Calculated mean nearest-neighbour distance and minimum direct gap of crystals of space group P6_3/mmc

Below are 9 crystals of space group P6_3/mmc. The mean nearest-neighbour distance and minimum direct gap shown for them are vdW-DF-cx results from SIESTA 5.4.2. The mean atomic mass is not a calculated result. It follows directly from the formula.

```
crystal  mean atomic mass (u)  mean nearest-neighbour distance (Å)  minimum direct gap (eV)
Na3P                    24.99                               2.9030                     0.47
WTe2                   146.35                               2.7484                     1.03
MoSe2                   84.63                               2.5514                     1.43
MgI2                    92.70                               2.8601                     1.50
WS2                     82.65                               2.4169                     1.86
MgBr2                   61.37                               2.6135                     2.54
BN                      12.41                               1.4585                     3.18
MgCl2                   31.74                               2.4461                     3.76
MgF2                    20.77                               1.9540                     5.63
```

In the table, Na3P has the largest mean nearest-neighbour distance. That value is 2.9030 Å. At the other end sits BN, with 1.4585 Å. Put the minimum direct gap next to the mean nearest-neighbour distance. Where the minimum direct gap is larger, the mean nearest-neighbour distance is mostly smaller. Not every pair follows this. For MgI2, the minimum direct gap is 1.50 eV, above the 1.03 eV of WTe2. But the mean nearest-neighbour distance of MgI2 is 2.8601 Å, which is larger than the 2.7484 Å of WTe2.